## Table of minimum direct gaps for crystals that contain yttrium

I calculated the minimum direct gaps of 8 crystals that contain yttrium with r2SCANh in the unnamed plane-wave code, and the table below lists the results. All geometries come from an earlier relaxation with PBEsol. The mean atomic mass is not a result of the calculations. It follows from the formula.

\begin{tabular}{lrrr}
\hline
crystal & structure & minimum direct gap (eV) & mean atomic mass (u) \\
\hline
La2YScO6 & P2\_1/c & 5.9 & 50.8 \\
YScO3 & R-3c & 5.3 & 36.4 \\
La3YO6 & P3m1 & 5.2 & 60.2 \\
Y2TlCuS4 & Cmcm & 2.0 & 71.7 \\
RbY2CuS4 & Cmcm & 1.9 & 56.9 \\
KY2CuS4 & Cmcm & 1.9 & 51.1 \\
CsY2CuS4 & Cmcm & 1.9 & 62.8 \\
NaY2CuS4 & Cmcm & 1.8 & 49.1 \\
\hline
\end{tabular}

Sorting by the minimum direct gap does not bring the mean atomic mass into any recognisable order. The 5 crystals that contain sulfur have a mean minimum direct gap of 1.9 eV, the others one of 5.5 eV. La2YScO6 has the largest minimum direct gap in the table (5.9 eV), and NaY2CuS4 has the smallest minimum direct gap (1.8 eV).